### Maximum zone-centre phonon frequency without LO shift, lattice parameter a and isotopically pure lattice thermal conductivity at 300 K across crystals with the zinc-blende structure

We calculated the maximum zone-centre phonon frequency without LO shift, lattice parameter a and isotopically pure lattice thermal conductivity at 300 K of 12 crystals with the zinc-blende structure. The method was PET-MAD-S 1.6, and the runs were done in UPET 0.3.1.

| crystal | max. phonon at Γ, no LO shift (cm⁻¹) | a (Å) | lattice thermal conductivity at 300 K, single isotopes (W/(m K)) |
|---|---|---|---|
| SiC | 756 | 4.36 | 530 |
| BeS | 569 | 4.87 | 177 |
| GaN | 550 | 4.50 | 318 |
| MgO | 512 | 4.57 | 125 |
| AlP | 434 | 5.48 | 116 |
| SiGe | 411 | 5.55 | 200 |
| GaAs | 260 | 5.67 | 39 |
| MgTe | 239 | 6.46 | 18 |
| ZnSe | 209 | 5.67 | 23 |
| ZnTe | 180 | 6.11 | 30 |
| CdTe | 132 | 6.55 | 6 |
| HgTe | 97 | 6.58 | 1 |

Put the isotopically pure lattice thermal conductivity at 300 K next to the lattice parameter a. Where the isotopically pure lattice thermal conductivity at 300 K is higher, the lattice parameter a is mostly smaller. Not every pair follows this. For SiGe, the isotopically pure lattice thermal conductivity at 300 K is 200 W/(m K), above the 125 W/(m K) of MgO. But the lattice parameter a of SiGe is 5.55 Å, which is larger than the 4.57 Å of MgO. SiC has the highest isotopically pure lattice thermal conductivity at 300 K here, 530 W/(m K). HgTe has the lowest, 1 W/(m K).